## Density, elastic constant C33 and bulk modulus calculated for crystals of space group R3m that contain sulfur

The table below lists the density, elastic constant C33 and bulk modulus of 9 crystals of space group R3m that contain sulfur. All values were calculated with PBE+D3(BJ) in CP2K.

| crystal | density (g/cm³) | C33 (GPa) | bulk modulus (GPa) |
|---|---|---|---|
| Al2SeS | 3.01 | 42.91 | 36 |
| Zn2SeS | 4.74 | 126.02 | 69 |
| LiAlS2 | 2.14 | 71.00 | 48 |
| In2SeS | 5.09 | 37.23 | 30 |
| GaInS2 | 4.34 | 44.64 | 34 |
| ZnHgS2 | 6.05 | 120.12 | 64 |
| Cd2SeS | 5.15 | 84.92 | 54 |
| BiSbS3 | 5.79 | 47.14 | 42 |
| Mg2SeS | 2.69 | 79.54 | 51 |

The highest density in the table belongs to ZnHgS2 (6.05 g/cm³), and the lowest belongs to LiAlS2 (2.14 g/cm³). In this table, the density and the elastic constant C33 show no clear relation to each other. Two crystals with nearly equal density are In2SeS (5.09 g/cm³) and Cd2SeS (5.15 g/cm³). Their elastic constant C33 still differs clearly: 37.23 GPa for In2SeS, 84.92 GPa for Cd2SeS.